## Comparing gap between filled and empty levels and substitution energy in point defects in crystals that contain indium

What the table holds is the gap between filled and empty levels and substitution energy of 6 point defects in crystals that contain indium, and every value comes from a PBE+D3(BJ) calculation run in SIESTA.

```
crystal     crystal structure                                                             defect  gap between filled and empty levels (eV)  substitution energy (eV)
GaInCu2Se4                I-4                                         Cd-doped, cell of 32 atoms                                      0.00                      0.60
GaInTeSe                  R3m  I-doped, +1% biaxial strain in the (0001) plane, cell of 28 atoms                                      0.00                      0.30
Cs2InAgCl6              Fm-3m                                         Hg-doped, cell of 40 atoms                                      0.00                      0.14
InSe                      R3m                                          S-doped, cell of 28 atoms                                      0.35                     -0.18
GaInSe2                 P-6m2                                         Al-doped, cell of 32 atoms                                      0.53                     -0.23
In4TeSe2S                P3m1                                         Al-doped, cell of 32 atoms                                      0.27                     -0.26
```

Broadly, crystals with a higher substitution energy have a smaller gap between filled and empty levels, though not every pair follows this. Not every pair fits. With -0.18 eV, S-doped InSe has a higher substitution energy than Al-doped In4TeSe2S (-0.26 eV), and still its gap between filled and empty levels of 0.35 eV is larger than that of Al-doped In4TeSe2S, 0.27 eV.